### Crystals of space group P3m1: density and volume per atom

Collected here are 11 crystals of space group P3m1 together with their density and volume per atom, as calculated in UPET 0.3.1 with PET-OMat-S. The mean atomic mass listed here follows from the formula and is not an outcome of the calculations.

```
crystal     mean atomic mass (u)  density (g/cm³)  volume per atom (Å³)
GaB2PN2                    25.06            4.216                   9.9
Ta2W2CN3                   97.95           15.120                  10.8
TaNbCrMoC2                 74.30            9.730                  12.7
SiGeSn2C4                  48.27            5.787                  13.9
Al2CS                      24.51            2.592                  15.7
InNi3AuBi                 116.14           12.027                  16.0
Ga2CS                      45.88            4.616                  16.5
InB2As2P                   52.88            4.986                  17.6
Si2Pb3C3                   89.23            7.691                  19.3
In2CS                      68.43            5.298                  21.4
Al2Ga2AsP3                 45.16            3.482                  21.5
```

The density ranges from 2.592 g/cm³ for Al2CS up to 15.120 g/cm³ for Ta2W2CN3. Crystals with a higher mean atomic mass tend to have a higher density as well. InNi3AuBi and Ta2W2CN3 provide a counterexample. The mean atomic mass of InNi3AuBi is higher (116.14 u against 97.95 u), but the density of InNi3AuBi is lower (12.027 g/cm³ against 15.120 g/cm³). Although the atoms of InNi3AuBi are heavier, it is the less dense of the two, because they take up more room: 16.0 Å³ per atom against 10.8 Å³ for Ta2W2CN3. Since density is the mean atomic mass divided by the volume per atom, the larger volume outweighs the heavier mass. Averaged over the 3 crystals that contain gallium, the density comes to 4.105 g/cm³. For the remaining crystals the mean is 7.904 g/cm³.